Results for films that contain germanium: minimum direct gap, mean nearest-neighbour distance, ionisation energy and electron affinity

The table that follows gives calculated values of minimum direct gap, mean nearest-neighbour distance, ionisation energy and electron affinity for 17 films that contain germanium. All calculations were run in the unnamed code with PBEsol.

| crystal | crystal structure | film | minimum direct gap (eV) | mean nearest-neighbour distance (Å) | ionisation energy (eV) | electron affinity (eV) |
|---|---|---|---|---|---|---|
| SiGeO4(100) | C2/m | 8.7 Å | 0.428 | 1.7809 | 6.4 | 6.13 |
| In2Ge2O7(110) | C2/m | 5.2 Å | 1.840 | 1.8265 | 7.5 | 5.75 |
| Ag2HgGeSe4(100) | I-42m | 14.7 Å | 0.637 | 2.4530 | 5.8 | 5.29 |
| GeO2(101) | rutile | 7.3 Å | 2.251 | 1.7855 | 7.3 | 5.07 |
| CuGeAsSe(11-20) | R3m | 7.9 Å | 0.472 | 2.3685 | 5.0 | 4.80 |
| MgAg2GeTe4(100) | I-42m | 9.5 Å | 0.551 | 2.6215 | 5.2 | 4.80 |
| LaTaSiGeO8(100) | I-4m2 | 3.5 Å | 1.996 | 1.7739 | 6.7 | 4.75 |
| Si2GeC(100) | Pmn2_1 | 10.1 Å | 0.692 | 1.9900 | 4.9 | 4.63 |
| Sc2GeTe3Se(010) | Imm2 | 5.8 Å | 0.928 | 2.6933 | 4.7 | 4.27 |
| Ge3SnTe2Se2(010) | Cm | 8.2 Å | 0.680 | 2.6520 | 4.6 | 4.07 |
| Ag2GeTeS2(100) | Imm2 | 4.1 Å | 1.146 | 2.3069 | 5.2 | 4.03 |
| Si3GeSn2C4(11-20) | R3m | 3.4 Å | 0.997 | 1.9257 | 4.8 | 4.01 |
| Hf2CoCuGe2(11-20) | R3m | 4.1 Å | 0.204 | 2.3949 | 4.1 | 3.94 |
| Ga2GeTe(110) | I-42d | 4.2 Å | 1.154 | 2.4869 | 5.0 | 3.92 |
| GeSn4Te2S3(010) | R3m | 8.3 Å | 0.924 | 2.6686 | 4.6 | 3.83 |
| Mg2Ge(110) | antifluorite | 9.0 Å | 0.220 | 2.7180 | 3.8 | 3.62 |
| MgGeO3(10-11) | R-3 | 16.4 Å | 2.537 | 1.8785 | 5.9 | 3.41 |

Broadly speaking, ionisation energy and mean nearest-neighbour distance move in opposite directions: the crystals whose ionisation energy is higher mostly show a smaller mean nearest-neighbour distance. Counter to this trend, the ionisation energy of Ag2HgGeSe4(100) (5.8 eV) is higher than that of Si3GeSn2C4(11-20) (4.8 eV), and yet the mean nearest-neighbour distance of Ag2HgGeSe4(100) (2.4530 Å) is larger than that of Si3GeSn2C4(11-20) (1.9257 Å). The crystals Ag2HgGeSe4(100) and MgGeO3(10-11) have nearly the same ionisation energy (5.8 eV and 5.9 eV), yet they differ clearly in mean nearest-neighbour distance, with 2.4530 Å and 1.8785 Å. At the upper end of the mean nearest-neighbour distance values stands Mg2Ge(110) with 2.7180 Å. The lower end is held by LaTaSiGeO8(100), with 1.7739 Å.